**Results for crystals that contain antimony: formation energy, mean nearest-neighbour distance and minimum optical phonon frequency**

Calculations with r2SCAN in the unnamed code give the formation energy, mean nearest-neighbour distance and minimum optical phonon frequency for each of the 12 crystals that contain antimony in the table.

```
crystal             formation energy (eV/atom)  mean nearest-neighbour distance (Å)  min. optical phonon at Γ (cm⁻¹)
Tl4Bi3Sb (I4/mmm)                        0.036                                3.387                            -71.6
Ba2AlSbO6 (P4/mmm)                      -2.648                                2.128                            115.0
Al4Sb3As (R3m)                          -0.328                                2.591                             46.3
In7Sb3As4 (R3m)                         -0.299                                2.693                             22.3
NbSbO4 (P2_1/c)                         -2.260                                1.915                             47.4
BSbP2 (P3m1)                             0.220                                2.166                             84.9
GaBSb2 (R3m)                             0.219                                2.385                             61.1
GaIn3SbP3 (R3m)                         -0.304                                2.502                             59.3
ThSbS (P4/nmm)                          -1.554                                2.899                             60.3
GeSb2Se4 (I-4m2)                        -0.141                                2.818                           -142.0
GaSb (wurtzite)                         -0.222                                2.652                             42.4
Ge3Sb4 (P31c)                            0.220                                2.683                             25.4
```

Of the crystals in the table, Ba2AlSbO6 has the highest minimum optical phonon frequency (115.0 cm⁻¹) and GeSb2Se4 has the lowest minimum optical phonon frequency (-142.0 cm⁻¹). There is a general trend in the table. When the minimum optical phonon frequency is higher, the mean nearest-neighbour distance is in most cases smaller. Compare ThSbS with GaSb: the minimum optical phonon frequency is higher for ThSbS (60.3 cm⁻¹) than for GaSb (42.4 cm⁻¹), while the mean nearest-neighbour distance of ThSbS (2.899 Å) is larger than that of GaSb (2.652 Å). This is an exception to the tendency.

Imaginary phonon frequencies appear in the table as negative values. Their presence means that the structure, in the form given, is not stable.